# Comparison of formation energy, mean nearest-neighbour distance and density across crystals of space group Cmcm

The values of formation energy, mean nearest-neighbour distance and density shown here for 11 crystals of space group Cmcm come from PBEsol calculations carried out in CP2K. The mean atomic mass is not a calculated result. It follows directly from the chemical formula.

| crystal | mean atomic mass (u) | formation energy (eV/atom) | mean nearest-neighbour distance (Å) | density (g/cm³) |
|---|---|---|---|---|
| BaZnSO | 63 | −1.861 | 2.289 | 5.34 |
| TaBiO4 | 76 | −2.353 | 2.035 | 8.96 |
| ReBiO4 | 77 | −1.588 | 1.998 | 9.55 |
| HfSi2 | 78 | −0.674 | 2.565 | 8.10 |
| PbSbClO2 | 79 | −1.306 | 2.436 | 6.81 |
| LiSb2 | 83 | −0.184 | 3.011 | 5.61 |
| NaHg | 112 | −0.303 | 3.073 | 7.79 |
| Hf3AlC | 115 | −0.677 | 2.383 | 11.17 |
| Hf3AlN | 115 | −1.101 | 2.352 | 11.66 |
| Ba4BiSb | 147 | −0.830 | 3.584 | 5.50 |
| TlPbI3 | 158 | −0.811 | 3.264 | 6.49 |

Crystals with a larger mean nearest-neighbour distance mostly show a higher mean atomic mass as well, with some exceptions. This does not hold for HfSi2 and Hf3AlN. The mean nearest-neighbour distance of HfSi2 is larger (2.565 Å against 2.352 Å), but its mean atomic mass of 78 u is lower than the 115 u of Hf3AlN. The mean nearest-neighbour distance ranges from 1.998 Å for ReBiO4 up to 3.584 Å for Ba4BiSb.